### Table of bulk modulus and elastic constant C11 for crystals of three elements

This table collects calculated bulk modulus and elastic constant C11 for 18 crystals of three elements. The method throughout is PET-MAD-S 1.6, and the program is UPET 0.3.1. The mean atomic mass needs no calculation of this kind, since it is fixed by the formula of each crystal.

```
crystal    structure  mean atomic mass (u)  bulk modulus (GPa)  C11 (GPa)
B3PN2          I-4m2                 15.24               251.8      423.0
Ca3PF3         Pm-3m                 29.74                46.9      108.8
Si4PbC5          I-4                 37.96               196.5      361.1
Al2AsP           R3m                 39.96                72.9      138.9
InAlN2          P3m1                 42.45               170.5      283.1
Si7Ge2Sn         R3m                 46.06                76.5      141.9
Nb3Mo2N5        R-3m                 54.07               258.5      331.4
WMo3N4         P-6m2                 65.96               275.0      458.8
AlGa4As5       I-4m2                 68.05                64.3      125.4
Si7Ge2Sn7       P3m1                 73.30                57.8       96.1
MgIn2As2        R-3m                 80.76                55.2       91.7
Ga4In3As7        R3m                 81.99                58.6      104.8
Hf2MoN3        P-3m1                 82.49               243.8      363.3
Hf3CdN4        Pm-3m                 87.99               237.1      483.2
LiPbAs      P4_2/mmc                 96.35                35.2       66.5
Cs3RbBr4       Im-3m                100.48                13.8       30.9
Ga3InSb4        P3m1                101.38                46.2       85.2
La4Bi3Sb       Pm-3m                163.04                40.4      100.3
```

The elastic constant C11 and the bulk modulus tend to go together here. Where the elastic constant C11 is higher, the bulk modulus is mostly higher as well. One exception is Hf3CdN4. Its elastic constant C11 is higher than that of Nb3Mo2N5 (483.2 GPa against 331.4 GPa), yet its bulk modulus is lower (237.1 GPa against 258.5 GPa).